### Summary of calculated minimum optical phonon frequency, Debye temperature, elastic constant C44 and shear modulus in crystals of four elements

Here we summarize MACE-MPA-0 calculations in MACE of the minimum optical phonon frequency, Debye temperature, elastic constant C44 and shear modulus for 11 crystals of four elements.

| crystal | min. optical phonon at Γ (cm⁻¹) | elastic Debye temperature (K) | C44 (GPa) | shear modulus (GPa) |
|---|---|---|---|---|
| EuTlSeS (R3m) | 43.0 | 154.1 | 16.73 | 13.51 |
| Mg4HgSe2S3 (R3m) | 22.5 | 236.1 | 12.62 | 15.44 |
| GaIn2SbAs2 (I-4m2) | 48.6 | 213.8 | 30.45 | 21.00 |
| Ga5SbAs2P2 (R3m) | 39.1 | 303.6 | 30.73 | 33.08 |
| Mn2AlGaSn2 (P4mm) | 80.9 | 301.5 | 41.05 | 39.10 |
| CaBiAsO6 (P312) | 106.1 | 402.1 | 39.44 | 47.44 |
| Ba2ZrNbO6 (Fm-3m) | 92.9 | 471.2 | 64.54 | 75.53 |
| Ba4CaSn5O15 (P4/mmm) | −127.0 | 479.2 | 75.62 | 81.63 |
| Ba2TaAlO6 (P4/mmm) | 56.8 | 509.2 | 115.57 | 96.42 |
| TiNb2CN2 (I4mm) | 108.7 | 673.1 | 107.24 | 141.46 |
| HfW2MoN4 (P-3m1) | 72.9 | 522.6 | 169.32 | 163.19 |

The elastic constant C44 spans from 12.62 GPa for Mg4HgSe2S3 to 169.32 GPa for HfW2MoN4. There is a tendency for the shear modulus and the elastic constant C44 to rise together, so a higher shear modulus usually comes with a higher elastic constant C44. One exception is Mg4HgSe2S3, with a shear modulus of 15.44 GPa and an elastic constant C44 of 12.62 GPa, compared with EuTlSeS, with a shear modulus of 13.51 GPa and an elastic constant C44 of 16.73 GPa. Its shear modulus is higher, but its elastic constant C44 is lower. The table lists imaginary phonon frequencies as negative numbers. A structure with any of these is not stable in the form shown.